Results for crystals that contain magnesium: longitudinal speed of sound, density, bulk modulus and Young's modulus

Calculations with PBEsol in VASP 6.6.1 yield the longitudinal speed of sound, density, bulk modulus and Young's modulus of 7 crystals that contain magnesium, which the table collects.

| crystal | longitudinal speed of sound (km/s) | density (g/cm³) | bulk modulus (GPa) | Young's modulus (GPa) |
|---|---|---|---|---|
| CaMg2PN (P4/mmm) | 8.116 | 2.71 | 85 | 165 |
| MgCd3S4 (P-4m2) | 4.468 | 4.20 | 61 | 48 |
| CaMgAlAgS4 (I-4) | 5.024 | 2.92 | 58 | 33 |
| CaMg3H8 (Immm) | 7.060 | 1.49 | 47 | 54 |
| SrMgTe2 (R-3m) | 3.832 | 4.96 | 42 | 58 |
| Mg3Ag2Te4 (P-43m) | 3.365 | 4.88 | 41 | 29 |
| Mg2ZnCdTe4 (Cm) | 3.513 | 4.75 | 40 | 37 |

A higher longitudinal speed of sound is, for the most part, accompanied by a lower density. Compare CaMg2PN and CaMg3H8: the first has the higher longitudinal speed of sound, 8.116 km/s against 7.060 km/s, but its density is higher, 2.71 g/cm³ against 1.49 g/cm³. The mean density is 2.37 g/cm³ for the 3 crystals that contain calcium and 4.70 g/cm³ for the others.

Calculations of this kind do not show whether all of these crystals can be made, and some of them exist only on paper.